# Calculated change in volume per atom, density of states near the Fermi level and distance to the site's neighbours of point defects in crystals that contain indium

For 8 point defects in crystals that contain indium, the table shows the change in volume per atom, density of states near the Fermi level and distance to the site's neighbours. These were obtained from PBEsol calculations in CP2K.

| crystal | crystal structure | defect | change in volume (%) | DOS within 0.4 eV of the Fermi level (states/eV per atom) | mean distance to neighbours (Å) |
|---|---|---|---|---|---|
| InAs | R-3m | 25% Sn, +0.8% biaxial strain in the (111) plane | 1.0 | 0.477 | 2.8564 |
| In2AsN | R3m | O-doped, −2% biaxial strain in the (0001) plane, cell of 28 atoms | 0.1 | 0.252 | 2.3239 |
| InNi3Sn2 | P6/mmm | Mg-doped, cell of 36 atoms | −0.2 | 0.455 | 2.6574 |
| KIn6Au4 | P-6m2 | 8.33% Cd | −0.4 | 0.346 | 2.9067 |
| In4SbAs2N | Pmm2 | 25% C | −7.0 | 0.221 | 2.2027 |
| InPd2Sb | P4/mmm | 25% Al | −3.3 | 0.360 | 2.6216 |
| In2Pd3PCl | R3m | N-doped, cell of 28 atoms | −1.5 | 0.413 | 2.0072 |
| Ti3InC | Pm-3m | 25% Mg | 0.2 | 0.670 | 2.9828 |

Of all crystals in the table, InAs with 25% Sn has the largest change in volume per atom, at 1.0 %. The smallest change in volume per atom belongs to In4SbAs2N with 25% C, at −7.0 %. As a tendency, the density of states near the Fermi level is higher in crystals whose change in volume per atom is larger. This does not hold for every pair. Compare O-doped In2AsN with N-doped In2Pd3PCl. The change in volume per atom is larger for O-doped In2AsN (0.1 %) than for N-doped In2Pd3PCl (−1.5 %). Still, the density of states near the Fermi level of O-doped In2AsN is lower, at 0.252 states/eV per atom against 0.413 states/eV per atom.